Computed densities of states near the Fermi level in crystals that contain indium

Below are 12 crystals that contain indium. Their densities of states near the Fermi level come from PBE calculations run in GPAW. All structures used here come from an earlier relaxation with PBEsol. The mean atomic mass needs no calculation of the crystal. It is fixed by the chemical formula.

\begin{tabular}{lrrr}
\hline
crystal & structure & DOS within 0.2 eV of the Fermi level (states/eV per atom) & mean atomic mass (u) \\
\hline
Mg2InPO2 & I4/mmm & 0.12 & 37.73 \\
InBP2 & P3m1 & 0.12 & 46.89 \\
GaInSbP & P3m1 & 0.16 & 84.32 \\
In2Sb2As3P & Pmm2 & 0.27 & 91.11 \\
InCu2Au2 & P3m1 & 0.27 & 127.17 \\
Al2InPt & P-3m1 & 0.32 & 90.97 \\
In3Cu & P6\_3/mmc & 0.38 & 102.00 \\
In2PN & P4/mmm & 0.39 & 68.66 \\
Zr2In3Au3 & Amm2 & 0.54 & 139.73 \\
In2AuSb3 & P-3m1 & 0.54 & 131.98 \\
InBi & NiAs type & 0.59 & 161.90 \\
BaIn2CoAg & I4mm & 0.95 & 106.75 \\
\hline
\end{tabular}

As a tendency, the crystals with the higher mean atomic masses are also those with the higher densities of states near the Fermi level, with some exceptions. Compare InCu2Au2 and In2PN: the mean atomic mass is 127.17 u for InCu2Au2 and 68.66 u for In2PN, while the density of states near the Fermi level is 0.27 states/eV per atom and 0.39 states/eV per atom. So here the higher mean atomic mass goes with the lower density of states near the Fermi level. The same holds for Zr2In3Au3 against BaIn2CoAg. With 139.73 u, the mean atomic mass of Zr2In3Au3 is higher than that of BaIn2CoAg (106.75 u), and still the density of states near the Fermi level of Zr2In3Au3, 0.54 states/eV per atom, is lower than that of BaIn2CoAg, 0.95 states/eV per atom. Split by whether they contain phosphorus, the crystals give mean densities of states near the Fermi level of 0.21 states/eV per atom (the 5 that do) and 0.51 states/eV per atom (the rest).